Below are formation energy and density for 9 crystals of space group P4/nmm. The values come from PBEsol calculations run in the unnamed plane-wave code.

```
crystal     formation energy (eV/atom)  density (g/cm³)
LaCrAsS                         -1.010            5.671
BaSrZrTiO6                      -3.297            5.795
GeTe                            -0.089            6.460
NiSiGe                          -0.326            6.252
HfTiN2                          -1.870           10.057
CoNiPt4                         -0.084           18.238
TaPd                            -0.375           14.809
LaS2                            -1.876            5.173
WMoO6                           -2.075            5.596
```

The density ranges from 5.173 g/cm³ for LaS2 to 18.238 g/cm³ for CoNiPt4. Sorting by density brings out a trend. A higher density generally means a higher formation energy. Against the trend, BaSrZrTiO6 has a higher density than LaS2, 5.795 g/cm³ against 5.173 g/cm³, and a formation energy that is lower, -3.297 eV/atom against -1.876 eV/atom.